Using the unnamed code with r2SCAN+D3(BJ), we computed the density, band gap and volume per atom for a set of 14 crystals that contain silicon, listed in the table that follows.

| crystal | structure | density (g/cm³) | band gap (eV) | volume per atom (Å³) |
|---|---|---|---|---|
| ZrSiS4 | P2/m | 3.334 | 0.0 | 20.549 |
| Li2SiF6 | P321 | 3.043 | 9.7 | 9.456 |
| Li6Si2SnF18 | P3 | 3.431 | 7.1 | 10.011 |
| HfSiO4 | I4_1/amd | 6.993 | 6.0 | 10.709 |
| SiH9C3Cl | P2_1/m | 1.188 | 6.5 | 10.842 |
| ZrSi3S8 | P-3m1 | 3.089 | 0.5 | 19.353 |
| SiS2 | CdI2 type | 2.819 | 1.7 | 18.103 |
| Zr3SiS8 | P-3m1 | 3.567 | 0.0 | 21.656 |
| Li6SiSn2F18 | P3 | 3.779 | 6.7 | 10.565 |
| ZrSi3S8 | C2/m | 3.081 | 0.5 | 19.399 |
| Ca2SiO4 | I4/mmm | 3.910 | 4.9 | 10.449 |
| ZrSi3S8 | P2/m | 3.101 | 0.0 | 19.278 |
| Sr2SiO4 | I4/mmm | 5.348 | 4.7 | 11.857 |
| Si2GeSn3N8 | Cm | 6.508 | 1.7 | 10.881 |

Of all the crystals, 6 contain sulfur. Their mean band gap is 0.5 eV, against 5.9 eV for the remaining ones. The band gap and the volume per atom pull in opposite directions. A larger band gap usually means a smaller volume per atom. Not every crystal fits, though. SiH9C3Cl has a band gap of 6.5 eV against 4.9 eV for Ca2SiO4, but its volume per atom, at 10.842 Å³, is larger than the 10.449 Å³ of Ca2SiO4. We also see an exception in ZrSi3S8 (C2/m) compared with ZrSi3S8 (P2/m). At 0.5 eV, ZrSi3S8 (C2/m) has a larger band gap than ZrSi3S8 (P2/m) (0.0 eV), but a larger volume per atom (19.399 Å³ against 19.278 Å³).